The table lists the mean nearest-neighbour distance, electron affinity and ionisation energy of 10 films with (110) faces, calculated with PBE in GPAW.

| crystal | crystal structure | film | mean nearest-neighbour distance (Å) | electron affinity (eV) | ionisation energy (eV) |
|---|---|---|---|---|---|
| CdPdO2(110) | Pmna | 7.0 Å | 2.0446 | 4.803 | 5.2 |
| GaAgSe2(110) | I-42d | 8.6 Å | 2.4608 | 4.359 | 5.7 |
| CuInS2(110) | I-42d | 3.9 Å | 2.3279 | 4.056 | 5.4 |
| CsTl2I3(110) | – | 10 Å, Tl at the surface | 3.7584 | 3.831 | 5.6 |
| ZnTe(110) | zinc blende | 6.6 Å | 2.6221 | 3.567 | 5.3 |
| Pb2SeS(110) | P4/mmm | 12.2 Å | 2.7947 | 3.327 | 4.5 |
| MgSe(110) | zinc blende | 4.2 Å | 2.5108 | 3.313 | 6.4 |
| KNaGeF6(110) | F-43m | 11.7 Å | 1.9795 | 3.067 | 8.3 |
| CsI(110) | – | 11 Å, Cs at the surface | 3.8033 | 1.685 | 5.2 |
| NaC(110) | I4_1/acd | 7.2 Å | 1.8985 | 1.545 | 4.9 |

Within this set, the mean nearest-neighbour distance does not follow the ionisation energy in any clear way. Of the crystals listed, CsI(110) has the largest mean nearest-neighbour distance (3.8033 Å) and NaC(110) the smallest mean nearest-neighbour distance (1.8985 Å).